Listed below are 16 point defects in crystals that contain aluminium together with their density of states near the Fermi level, change in volume per atom and distance to the site's neighbours. Each value is the result of an r2SCAN calculation performed in GPAW.

```
crystal     crystal structure                      defect  DOS within 0.4 eV of the Fermi level (states/eV per atom)  change in volume (%)  mean distance to neighbours (Å)
AlFe3              Cu3Au type                    16.7% Pd                                                      0.531                   4.7                             2.63
Al2Cu                  I4/mcm                      25% Pt                                                      0.307                   3.0                             2.58
MgAl2Cu                  Cmcm                      25% Au                                                      0.258                   2.7                             2.68
Zn3Al5                   P2/m                    16.7% Mg                                                      0.321                   2.6                             2.85
Nb2AlC               P6_3/mmc                      25% Cd                                                      0.397                   2.5                             3.10
LiAlSi                 P4/nmm                      25% Cd                                                      0.199                   2.5                             2.89
NbAlRu2               Heusler  Pb-doped, cell of 32 atoms                                                      0.373                   1.6                             2.75
CaAl2             cubic Laves                      25% La                                                      0.482                   1.5                             3.37
HfAl2             cubic Laves                      25% Au                                                      0.585                   0.9                             2.62
YAl3               Cu3Au type                      25% Ca                                                      0.290                   0.7                             3.01
AlInCu                   Ima2                      25% Zn                                                      0.310                  -0.2                             2.77
BaAl9Fe2               P6/mmm  Ni-doped, cell of 24 atoms                                                      0.418                  -0.3                             2.48
ZrAl3                  I4/mmm                    16.7% Ga                                                      0.248                  -0.3                             2.93
Al4CuRu                P4/mmm                    12.5% Zn                                                      0.332                  -0.4                             2.77
TiNbAlC                 P-3m1                       25% N                                                      0.344                  -1.1                             2.19
AlIn2Sb2As               P3m1   S-doped, cell of 24 atoms                                                      0.135                  -1.7                             2.62
```

Sorting the crystals by change in volume per atom does not bring out any consistent trend in the distance to the site's neighbours. At the two ends of the range in distance to the site's neighbours are TiNbAlC with 25% N, with 2.19 Å, and CaAl2 with 25% La, with 3.37 Å.